For 8 crystals that contain aluminium, the table gives the minimum direct gaps. The calculations used MN15 as implemented in VASP. Before these calculations, the structures were relaxed with r2SCAN. Mean atomic masses are taken from the formulas, not from the calculations.

```
crystal     structure  minimum direct gap (eV)  mean atomic mass (u)
GaAlN2          I-42d                      6.0                  31.2
GaAlN2          P-4m2                      6.0                  31.2
GaAlN2           P3m1                      6.0                  31.2
Zn2AlCuS4       I-42m                      4.8                  43.7
AlGaIn4N6        P3m1                      2.8                  53.3
Al5SbAs4         Imm2                      2.8                  55.6
AlGaIn4P6        P3m1                      3.0                  61.8
AlGaIn4As6       P3m1                      1.8                  83.8
```

The minimum direct gap shows no steady trend down the group (AlGaIn4N6 2.8 eV, AlGaIn4P6 3.0 eV, AlGaIn4As6 1.8 eV). There is a tendency for the mean atomic mass to decrease as the minimum direct gap increases. The tendency does not hold for AlGaIn4P6 and AlGaIn4N6. Although the minimum direct gap of AlGaIn4P6 is larger (3.0 eV against 2.8 eV), its mean atomic mass is higher (61.8 u against 53.3 u). Averaged over the 3 crystals that contain indium, the minimum direct gap is 2.5 eV. The other crystals average 5.1 eV.